## Computed mean nearest-neighbour distance and formation energy of crystals of four elements

The mean nearest-neighbour distance and formation energy of 16 crystals of four elements were determined by rev-vdW-DF2 calculations in VASP 6.6.1 and are presented below.

| crystal | mean nearest-neighbour distance (Å) | formation energy (eV/atom) |
|---|---|---|
| AlB4AsN4 (Cm) | 1.519 | -0.6076 |
| AlGaSbP (R3m) | 2.459 | -0.2221 |
| CoIrSb2O6 (P4mm) | 2.026 | -0.8940 |
| Ge4TeSeS2 (Pm) | 2.505 | -0.2450 |
| W2Mo2Te7Se (Pm) | 2.686 | -0.2041 |
| HfPbSeC (P3m1) | 2.376 | 0.0053 |
| TiMo3Te5Se3 (P3m1) | 2.646 | -0.4859 |
| Nb2TeSe2S (P3m1) | 2.597 | -0.8325 |
| SiSn3Se4S4 (P-3m1) | 2.601 | -0.3772 |
| Sc2AlB3N6 (P3m1) | 1.795 | -0.6176 |
| Zr4Te6SeS (Pm) | 2.770 | -0.9439 |
| Ge2BiAsSe5 (P3m1) | 2.715 | -0.2208 |
| GaB7As4N4 (Pmm2) | 1.634 | -0.0673 |
| Zn4SnTe4Se (P4mm) | 2.794 | -0.0181 |
| Sn2SbAsTe5 (P3m1) | 3.055 | -0.1647 |
| HfPbCO (P3m1) | 2.161 | -0.6707 |

The highest formation energy in the table, 0.0053 eV/atom, belongs to HfPbSeC, and the lowest, -0.9439 eV/atom, to Zr4Te6SeS. The present results reveal no clear association between formation energy and mean nearest-neighbour distance. These results do not show that every crystal considered can be synthesised. Several of the structures are hypothetical.